Point defects in crystals that contain gallium: maximum gap near the Fermi level and change in volume per atom

The maximum gap near the Fermi level and change in volume per atom of 11 point defects in crystals that contain gallium fill the table below. None of these numbers is measured. GPAW computes them all with r2SCAN.

```
crystal,crystal structure,defect,max. gap near the Fermi level (eV),change in volume (%)
Al3Ga4As7,Cm,"Be-doped, cell of 28 atoms",1.627,-1.9
Al3Ga3As4P2,P3m1,"In-doped, cell of 36 atoms",1.373,1.2
Al2GaAs3,P3m1,25% Si,1.149,-0.3
AlGa5As5P,P3m1,6.67% Te,1.062,2.1
Al2Ga3As5,R3m,"Si-doped, cell of 30 atoms",0.921,0.2
Al3Ga2As5,R3m,"Ge-doped, cell of 30 atoms",0.912,0.8
GaAs,zinc blende,3.7% Ge,0.612,0.8
GaCuSe2,I-42d,12.5% Mg,0.483,2.8
Al2Ga2Sb2AsP,Pm,25% Si,0.320,-0.4
AlGaInAs3,Cm,"Ge-doped, cell of 24 atoms",0.223,1.2
GaIn2As3,I-4m2,25% Cd,0.219,-0.6
```

The maximum gap near the Fermi level ranges from 0.219 eV for GaIn2As3 with 25% Cd up to 1.627 eV for Be-doped Al3Ga4As7. The maximum gaps near the Fermi level scatter without a clear trend when we order the crystals by change in volume per atom. On average, the maximum gap near the Fermi level comes to 0.948 eV for the 8 crystals that contain aluminium and to 0.438 eV for the rest.